## Crystals of space group P3m1 that contain sulfur: calculated basal-plane lattice thermal conductivity at 300 K, formation energy, Debye temperature and bulk modulus

We calculated the basal-plane lattice thermal conductivity at 300 K, formation energy, Debye temperature and bulk modulus of 11 crystals of space group P3m1 that contain sulfur with PET-OMAD-S as implemented in UPET 0.3.1, and the table that follows reports the values obtained.

| crystal | basal-plane lattice thermal conductivity at 300 K (W/(m K)) | formation energy (eV/atom) | elastic Debye temperature (K) | bulk modulus (GPa) |
|---|---|---|---|---|
| CdHgS2 | 2 | -0.4095 | 177 | 59.3 |
| Cd6Te3Se2S | 3 | -0.4547 | 169 | 45.4 |
| Cd2HgS3 | 3 | -0.4835 | 189 | 59.9 |
| Zn6Te3Se2S | 8 | -0.5169 | 247 | 55.9 |
| Zn3HgSe2S2 | 3 | -0.5741 | 245 | 63.5 |
| Zn3CdSe2S2 | 9 | -0.6738 | 267 | 63.8 |
| CdZnS2 | 7 | -0.7002 | 269 | 66.1 |
| MgCd2S3 | 11 | -0.8939 | 238 | 58.3 |
| Mg2Zn2TeS3 | 6 | -0.8965 | 279 | 55.8 |
| MgZnCdS3 | 10 | -0.9398 | 278 | 62.1 |
| MgBeCdS3 | 8 | -0.9471 | 303 | 63.9 |

Crystals with a higher formation energy tend to have a lower Debye temperature, although the trend is not strict. An exception to the trend appears when Zn6Te3Se2S is compared with MgCd2S3. The formation energy of Zn6Te3Se2S, -0.5169 eV/atom, is higher than that of MgCd2S3, -0.8939 eV/atom, and still its Debye temperature is higher, 247 K against 238 K. Of all the crystals listed, MgBeCdS3 shows the highest Debye temperature (303 K) and Cd6Te3Se2S the lowest (169 K).

Calculations of this kind do not show whether all of these crystals can actually be made, and some of them exist only on paper.